**Data set of crystals of the CsCl type: Fermi velocity, density of states near the Fermi level, formation energy and lattice parameter a**

Here you will find 9 crystals of the CsCl type, each with its Fermi velocity, density of states near the Fermi level, formation energy and lattice parameter a. None of these values are measured. They come from revPBE calculations run in SIESTA.

| crystal | mean Fermi velocity (×10⁵ m/s) | DOS within 0.2 eV of the Fermi level (states/eV per atom) | formation energy (eV/atom) | a (Å) |
|---|---|---|---|---|
| ZrOs | 9.060 | 0.20 | −0.56 | 3.29 |
| ZrIr | 5.841 | 0.93 | −0.80 | 3.31 |
| WMo | 5.808 | 0.54 | −0.02 | 3.19 |
| ZrRh | 5.340 | 0.98 | −0.77 | 3.31 |
| AlRu | 5.337 | 0.83 | −0.67 | 3.01 |
| NbV | 3.847 | 1.91 | 0.05 | 3.19 |
| YHg | 3.488 | 1.07 | −0.85 | 3.69 |
| LaBi | 3.274 | 0.99 | −0.81 | 4.11 |
| NiW | 2.902 | 1.49 | 0.35 | 3.01 |

The formation energy ranges from −0.85 eV/atom for YHg to 0.35 eV/atom for NiW. Across the table, a larger lattice parameter a tends to go with a lower formation energy. WMo and AlRu are an example where the tendency fails: the lattice parameter a of WMo is larger (3.19 Å against 3.01 Å), and still its formation energy, −0.02 eV/atom, is higher than the −0.67 eV/atom found for AlRu.